**Mean nearest-neighbour distance and density of states near the Fermi level for a set of crystals of space group Cmmm**

The values of mean nearest-neighbour distance and density of states near the Fermi level below were calculated, not measured. They cover 19 crystals of space group Cmmm and were obtained with r2SCAN+rVV10 in the unnamed code.

```
crystal   mean nearest-neighbour distance (Å)  DOS within 0.2 eV of the Fermi level (states/eV per atom)
Sb4TeSO4                               2.4412                                                       0.07
Hf4C3O                                 2.2763                                                       0.21
Zr4C3O                                 2.3127                                                       0.23
Ti4C3O                                 2.1293                                                       0.31
In3Ni2Cu                               2.6040                                                       0.42
BaNi3O4                                1.9669                                                       0.44
V4C3O                                  2.0246                                                       0.46
TaRe                                   2.7248                                                       0.47
In3Ni2Au                               2.6494                                                       0.48
In3Ni2Ag                               2.6440                                                       0.48
TiSi                                   2.6337                                                       0.51
In3CoNi2                               2.5733                                                       0.56
TaMo                                   2.7425                                                       0.69
TaW                                    2.7702                                                       0.72
Ba3Ni                                  3.0478                                                       0.75
TiW2                                   2.6841                                                       0.89
Ba3Co                                  2.9812                                                       0.93
TaNb                                   2.8475                                                       1.33
Ba3Cu                                  3.1860                                                       1.41
```

Of all entries, Ba3Cu has the largest mean nearest-neighbour distance (3.1860 Å). BaNi3O4 has the smallest (1.9669 Å). The density of states near the Fermi level and the mean nearest-neighbour distance tend to rise together. The tendency does not hold for BaNi3O4 and Sb4TeSO4. BaNi3O4 has a higher density of states near the Fermi level (0.44 states/eV per atom vs. 0.07 states/eV per atom). Its mean nearest-neighbour distance is nonetheless smaller (1.9669 Å vs. 2.4412 Å). Along Ti4C3O 2.1293 Å, Zr4C3O 2.3127 Å, Hf4C3O 2.2763 Å, only one element changes, going down its group. The mean nearest-neighbour distance rises at some steps and falls at others.